# Calculated elastic constant C12, maximum zone-centre phonon frequency without LO shift, minimum optical phonon frequency and elastic constant C33 for crystals of two elements

The table below lists the elastic constant C12, maximum zone-centre phonon frequency without LO shift, minimum optical phonon frequency and elastic constant C33 of 16 crystals of two elements, calculated with r2SCAN in the unnamed code.

\begin{tabular}{lrrrrr}
\hline
crystal & structure & C12 (GPa) & max. phonon at Γ, no LO shift (cm⁻¹) & min. optical phonon at Γ (cm⁻¹) & C33 (GPa) \\
\hline
Re2W3 & R-3m & 247.8 & 184.6 & 122.7 & 600.1 \\
TaN & wurtzite & 172.9 & 660.2 & 87.4 & 549.1 \\
MgO & wurtzite & 104.4 & 538.9 & 197.5 & 121.8 \\
TaNb & P4/nmm & 154.2 & 212.1 & 103.2 & 266.4 \\
CuO & P4\_2/mmc & 88.1 & 536.7 & 177.5 & 388.1 \\
RuSn2 & I4/mcm & 86.3 & 229.2 & 80.7 & 217.9 \\
MoN & WC type & 185.6 & 501.6 & 497.7 & 750.4 \\
Li5Zr2 & R-3m & 14.3 & 402.2 & 87.8 & 49.2 \\
NiW & P4/mmm & 127.6 & 223.6 & 172.5 & 368.1 \\
NbW4 & R-3m & 194.4 & 254.8 & 163.9 & 452.4 \\
AgMo3 & P4/mmm & 161.1 & 258.9 & 141.0 & 248.4 \\
NbAl3 & I4/mmm & 100.6 & 365.8 & 174.8 & 292.3 \\
MoB2 & P6/mmm & 135.3 & 867.4 & 285.4 & 408.0 \\
GeO2 & P3\_221 & 23.9 & 944.0 & 120.9 & 111.3 \\
WAs2 & I4/mmm & 73.2 & 196.6 & 111.0 & 50.2 \\
Si11Ge & R3 & 51.5 & 508.9 & 101.4 & 223.0 \\
\hline
\end{tabular}

At the top of the range for elastic constant C33 is MoN, with 750.4 GPa. At the bottom is Li5Zr2, with 49.2 GPa. The elastic constant C12 and the elastic constant C33 broadly move together. A crystal with a higher elastic constant C12 will usually have a higher elastic constant C33, though not always. Compare AgMo3 with CuO: AgMo3 has the higher elastic constant C12 (161.1 GPa against 88.1 GPa) but the lower elastic constant C33 (248.4 GPa against 388.1 GPa). The mean elastic constant C33 is 468.9 GPa among the 3 crystals that contain molybdenum and 283.8 GPa among the remainder.